## Computed density, volume per atom, Fermi velocity and formation energy of crystals of space group Pmm2

The density, volume per atom, Fermi velocity and formation energy in the following table were computed in GPAW 26.7.0 with PBE, for 11 crystals of space group Pmm2.

```
crystal  density (g/cm³)  volume per atom (Å³)  mean Fermi velocity (×10⁵ m/s)  formation energy (eV/atom)
Na3Sb                2.7                28.904                             6.5                     -0.2258
Al2CoNi              5.7                12.459                             3.0                     -0.3526
HfHClO               6.6                14.510                             2.6                     -1.1034
In3Sb                7.0                27.662                             8.3                      0.0443
TaNbP2               8.7                15.984                             3.4                     -0.9986
ZrWS2                8.8                16.000                             4.6                     -0.7641
NiCu2Ru              9.7                12.311                             2.2                      0.1660
Hf2SiC              10.0                16.407                             2.9                     -0.3008
TiCu2W              10.3                14.393                             3.7                      0.2274
CuRu3               11.3                13.463                             2.8                      0.2326
Hf2SeN              11.7                16.012                             3.6                     -1.0648
```

Crystals with a larger volume per atom mostly have a higher Fermi velocity as well. Compare Hf2SiC and TiCu2W: the volume per atom is larger for Hf2SiC (16.407 Å³, against 14.393 Å³), but the Fermi velocity is lower (2.9 ×10⁵ m/s, against 3.7 ×10⁵ m/s). Of all the crystals here, In3Sb has the highest Fermi velocity (8.3 ×10⁵ m/s), while NiCu2Ru has the lowest (2.2 ×10⁵ m/s).